The table below lists the work function and density of states near the Fermi level of 8 films that contain gold. I calculate all values with PBE in CP2K. Before these calculations, PBEsol serves to relax the crystal structures.

\begin{tabular}{lrrrr}
\hline
crystal & crystal structure & film & work function (eV) & DOS within 0.2 eV of the Fermi level (states/eV per atom) \\
\hline
InAu3(100) & Pmmn & 9.4 Å & 4.90 & 0.408 \\
Al4CuAu(100) & I422 & 12.3 Å & 4.42 & 0.373 \\
AuSn4(001) & Ccce & 6.5 Å & 4.05 & 0.531 \\
AuPt(110) & P4/mmm & 5.9 Å & 5.62 & 0.910 \\
AgAu5(110) & C2/m & 10.9 Å & 4.90 & 0.303 \\
LiAuAsCl(010) & Pmmn & 14.3 Å & 4.87 & 0.157 \\
Li2Au5(100) & C2/m & 4.7 Å & 4.92 & 0.224 \\
Ga4In2Au3(0001) & P-3m1 & 10.8 Å & 3.95 & 0.361 \\
\hline
\end{tabular}

The density of states near the Fermi level is highest for AuPt(110), at 0.910 states/eV per atom, and lowest for LiAuAsCl(010), at 0.157 states/eV per atom. I see no clear relation between the density of states near the Fermi level and the work function in this table.